Computed density and shear modulus for a set of crystals of space group Pmm2

The following table gives calculated values for the density and shear modulus of 14 crystals of space group Pmm2. The calculations were carried out in SevenNet 0.13.0 with SevenNet-l3i5. These results do not settle whether each crystal can be made in practice. Some of the crystals considered here exist only on paper.

```json
[
  {"crystal": "Mg3AsP", "density (g/cm³)": 2.6, "shear modulus (GPa)": 32},
  {"crystal": "CoNiCuPd", "density (g/cm³)": 9.8, "shear modulus (GPa)": 60},
  {"crystal": "Lu2Zn4CoPb4", "density (g/cm³)": 10.3, "shear modulus (GPa)": 17},
  {"crystal": "ZrPd6Mo", "density (g/cm³)": 10.7, "shear modulus (GPa)": 43},
  {"crystal": "Al4NiRh2Ir", "density (g/cm³)": 8.7, "shear modulus (GPa)": 44},
  {"crystal": "AlGaCu6", "density (g/cm³)": 8.0, "shear modulus (GPa)": 32},
  {"crystal": "ZnCdTeSe", "density (g/cm³)": 5.4, "shear modulus (GPa)": 16},
  {"crystal": "Fe4Co3Ni", "density (g/cm³)": 8.5, "shear modulus (GPa)": 66},
  {"crystal": "Si7Ge", "density (g/cm³)": 2.7, "shear modulus (GPa)": 46},
  {"crystal": "BaCaHf2O6", "density (g/cm³)": 7.3, "shear modulus (GPa)": 76},
  {"crystal": "AlCu6Si", "density (g/cm³)": 7.4, "shear modulus (GPa)": 33},
  {"crystal": "Al4As3P", "density (g/cm³)": 3.3, "shear modulus (GPa)": 33},
  {"crystal": "Zn2Be2TeSe3", "density (g/cm³)": 4.9, "shear modulus (GPa)": 29},
  {"crystal": "AlIn5Sb2As4", "density (g/cm³)": 5.2, "shear modulus (GPa)": 19}
]
```

We find no clear connection between shear modulus and density among these crystals.